Films that contain palladium: calculated work function and surface energy

The table below lists the work function and surface energy of 7 films that contain palladium, as calculated with PBEsol in GPAW.

```
crystal         crystal structure    film  work function (eV)  surface energy (J/m²)
AuPd3(111)             Cu3Au type   6.8 Å                5.48                  1.524
PdIrSi2(100)               Pmn2_1   7.0 Å                4.80                  2.093
NiPdSi2(100)               Pmn2_1   6.8 Å                4.73                  1.801
NiPdGe(100)                P4/nmm   5.4 Å                4.70                  1.781
Rb2Pd3Se4(010)               Fddd   8.3 Å                4.41                  0.783
PdSeS(010)                 Pca2_1  17.6 Å                4.41                  0.580
PdPb4(110)                   Ccce  11.8 Å                3.92                  0.582
```

Comparing the columns shows that a higher surface energy mostly accompanies a larger work function, even if the pattern has exceptions. Not every pair fits the tendency. The work function of AuPd3(111) (5.48 eV) is larger than that of NiPdSi2(100) (4.73 eV), but the surface energy of AuPd3(111), 1.524 J/m², is lower than the 1.801 J/m² found for NiPdSi2(100). Looking at the work function column, AuPd3(111) stands at the top with 5.48 eV, whereas PdPb4(110), at 3.92 eV, has the smallest work function of the table.